The table lists formation energy, mean nearest-neighbour distance and bulk modulus for 10 crystals of space group Pn-3m, calculated at the PBEsol level with VASP.

```
crystal   formation energy (eV/atom)  mean nearest-neighbour distance (Å)  bulk modulus (GPa)
Ni2SiGe3                       -0.26                               2.4263                 133
NaLi3O2                        -1.60                               2.1296                  71
Co2Si3Ge                       -0.46                               2.3276                 183
Cu3Sb2                          0.29                               2.5528                  80
Co2SiGe3                       -0.27                               2.3909                 151
Cd3Sb2                          0.15                               2.9035                  43
Al3GaAu2                       -0.40                               2.6028                 111
NaLi3Te2                       -0.95                               2.9041                  25
Ca3MgGe2                       -0.50                               3.0156                  39
Cu2O                           -0.41                               1.8325                 130
```

The bulk modulus is highest for Co2Si3Ge, at 183 GPa, and lowest for NaLi3Te2, at 25 GPa. Crystals with a higher bulk modulus mostly have a smaller mean nearest-neighbour distance. An exception is Ni2SiGe3: its bulk modulus is higher than that of NaLi3O2 (133 GPa against 71 GPa), yet its mean nearest-neighbour distance is larger (2.4263 Å against 2.1296 Å). The mean bulk modulus is 156 GPa for the 3 crystals that contain silicon and 71 GPa for all others.